The following table gives calculated values for the band gaps of 14 crystals of four elements. The calculations were carried out in VASP 6.6.1 with RPBE+U. These calculations start from crystal structures that had been relaxed with PBE. The column of mean atomic masses requires no calculation of this kind, since it is determined by the formula alone.

| crystal | structure | mean atomic mass (u) | band gap (eV) |
|---|---|---|---|
| KNaH2S2 | Pccm | 21.4 | 3.2 |
| CoH2SeO5 | C2/c | 24.4 | 2.5 |
| Mg3Zn4CdO8 | Pm | 35.9 | 1.6 |
| Mg3CdGe4O8 | Pm | 37.7 | 1.4 |
| BaZrAl2O6 | R32 | 37.9 | 3.1 |
| TaNbV2O10 | Pm | 38.3 | 2.0 |
| Sr2ZrTiO6 | P4/mcc | 41.0 | 2.9 |
| Sr2ZrTiO6 | I4/m | 41.0 | 2.9 |
| BaHfAl2O6 | R32 | 46.6 | 3.2 |
| ZrHfNb2O8 | C222 | 48.6 | 0.0 |
| BaAl2PbO6 | R32 | 49.4 | 0.0 |
| Sr2HfTiO6 | Pmm2 | 49.8 | 3.0 |
| ZnGaTlO4 | R3m | 57.6 | 0.6 |
| Gd2LuScO6 | P2_1/c | 63.0 | 4.7 |

The crystals BaAl2PbO6 and Sr2HfTiO6 agree closely in mean atomic mass (49.4 u against 49.8 u) but differ markedly in band gap (0.0 eV against 3.0 eV). For the crystals listed, mean atomic mass and band gap appear to be unrelated.